For 11 crystals that contain strontium, the minimum direct gaps listed in the table are results of calculations carried out with ABINIT at the G0W0@LDA level. The geometries entering these calculations stem from an earlier relaxation with r2SCAN. Only the mean atomic mass is independent of the calculations, being determined by the formula alone.

```
crystal                    mean atomic mass (u)  minimum direct gap (eV)
SrAlGeH (P3m1)                             47.1                      1.6
SrMgS2 (P4/mmm)                            44.0                      2.9
SrTe (rock salt)                          107.6                      3.7
SrTiO3 (cubic perovskite)                  36.7                      3.7
SrSe (rock salt)                           83.3                      4.0
SrSnO3 (cubic perovskite)                  50.9                      4.0
SrS (rock salt)                            59.8                      4.7
SrH2 (fluorite)                            29.9                      4.8
SrO (rock salt)                            51.8                      5.5
SrZrO3 (cubic perovskite)                  45.4                      5.5
SrHfO3 (cubic perovskite)                  62.8                      6.2
```

- SrAlGeH has the smallest minimum direct gap in the table, 1.6 eV, whereas that of SrHfO3, 6.2 eV, is the largest.
- Across the table, the minimum direct gap and the mean atomic mass appear largely unrelated.
- A mean minimum direct gap of 5.0 eV is found for the 5 crystals that contain oxygen, whereas the others reach an average of 3.6 eV.
- Replacing one element by the next heavier member of its group, as in SrTiO3 3.7 eV, SrZrO3 5.5 eV, SrHfO3 6.2 eV, raises the minimum direct gap each time.